Values of maximum shift of a host atom and outward shift of the neighbours are given for 15 point defects in crystals that contain oxygen. All were calculated with MACE-MPA-0 in MACE.

| crystal | crystal structure | defect | max. shift of a host atom (Å) | mean outward shift of neighbours (Å) |
|---|---|---|---|---|
| NaNbO3 | R-3 | Nb vacancy, cell of 39 atoms | 1.12 | 0.589 |
| Al4Bi2O9 | Pbam | Al vacancy (6-fold site), cell of 29 atoms | 0.75 | 0.260 |
| WMoO6 | P4/nmm | O vacancy (next to 1 W), cell of 31 atoms | 0.46 | 0.461 |
| CsRbO | half-Heusler | Cs vacancy, −0.5% biaxial strain in the (001) plane, cell of 23 atoms | 0.45 | 0.058 |
| Y2TaNbO8 | C2 | Nb vacancy, cell of 47 atoms | 0.40 | 0.251 |
| Ca3GeO | Imma | Ca vacancy (11-fold site), cell of 29 atoms | 0.39 | 0.105 |
| SiGe2SnO8 | Cmm2 | O vacancy (next to 2 Ge and 1 Si), cell of 23 atoms | 0.38 | 0.129 |
| Ni2SiO4 | spinel | Si vacancy, cell of 27 atoms | 0.35 | 0.346 |
| InCuSnO4 | Imma | In-on-Cu antisite, cell of 28 atoms | 0.32 | 0.102 |
| TiVO4 | Cmmm | Ti vacancy, cell of 23 atoms | 0.25 | 0.194 |
| Ta2O5 | Cmmm | O vacancy (site 1 of 3), cell of 27 atoms | 0.24 | 0.071 |
| Mg4SiGeO8 | P3m1 | Si-on-Mg antisite (site 2 of 2), cell of 28 atoms | 0.16 | 0.021 |
| GaInCu2O4 | P-3m1 | In vacancy, cell of 31 atoms | 0.11 | 0.111 |
| MgZn3O4 | R3m | Mg-on-Zn antisite (site 1 of 3), cell of 32 atoms | 0.04 | -0.020 |
| MgZn2O3 | P31m | Mg-on-Zn antisite (site 2 of 2), cell of 36 atoms | 0.03 | -0.019 |

The table shows a tendency for the maximum shift of a host atom to be larger in crystals whose outward shift of the neighbours is larger. An exception is the Ti vacancy in TiVO4: its outward shift of the neighbours is larger than that of the Cs vacancy in CsRbO (0.194 Å against 0.058 Å), but its maximum shift of a host atom is smaller (0.25 Å against 0.45 Å).